To get a feel for how such data can be read, we start from a table of 13 films that contain sulfur. Their surface energy, ionisation energy, electron affinity and band gap were calculated with HSE06 in the unnamed plane-wave code.

| crystal | crystal structure | film | surface energy (J/m²) | ionisation energy (eV) | electron affinity (eV) | band gap (eV) |
|---|---|---|---|---|---|---|
| AlCu2BS4(100) | I-4 | 7.6 Å | 1.112 | 6.17 | 4.1 | 2.093 |
| Mg2AlAgS4(100) | I-42m | 11.3 Å | 0.859 | 6.93 | 4.4 | 2.523 |
| YS2(010) | C2/m | 6.4 Å | 0.749 | 5.20 | 2.6 | 2.548 |
| ZnAlPS(11-20) | R3m | 17.2 Å | 0.732 | 6.33 | 3.6 | 2.683 |
| Ba2SrS3(001) | Immm | 13.2 Å | 0.663 | 4.31 | 1.3 | 3.008 |
| CdAg2SiS4(100) | I-42m | 13.8 Å | 0.651 | 6.64 | 4.9 | 1.701 |
| ScInS2(11-20) | P6_3/mmc | 5.5 Å | 0.622 | 4.63 | 2.7 | 1.892 |
| GaAg2BS4(100) | I-4 | 8.2 Å | 0.595 | 6.41 | 3.7 | 2.681 |
| InAg2BS4(100) | I-4 | 5.5 Å | 0.400 | 5.94 | 3.8 | 2.129 |
| AlAgHg2S4(100) | I-42m | 14.4 Å | 0.342 | 6.98 | 5.0 | 2.011 |
| ZnCd2Hg2S5(010) | Cm | 4.1 Å | 0.244 | 6.39 | 3.7 | 2.711 |
| Cd3Hg2SeS4(100) | I-4m2 | 4.2 Å | 0.235 | 6.02 | 3.7 | 2.288 |
| CdHgS2(100) | Pna2_1 | 3.6 Å | 0.196 | 6.07 | 3.8 | 2.292 |

- The ionisation energy and the electron affinity generally go up together here: where the ionisation energy is higher, the electron affinity is usually larger too.
- Not every pair follows the trend, however. ZnAlPS(11-20) has a higher ionisation energy than InAg2BS4(100), with 6.33 eV compared with 5.94 eV, but its electron affinity of 3.6 eV is smaller than the 3.8 eV of InAg2BS4(100).
- Of all the crystals listed, AlAgHg2S4(100) has the largest electron affinity (5.0 eV) and Ba2SrS3(001) the smallest (1.3 eV).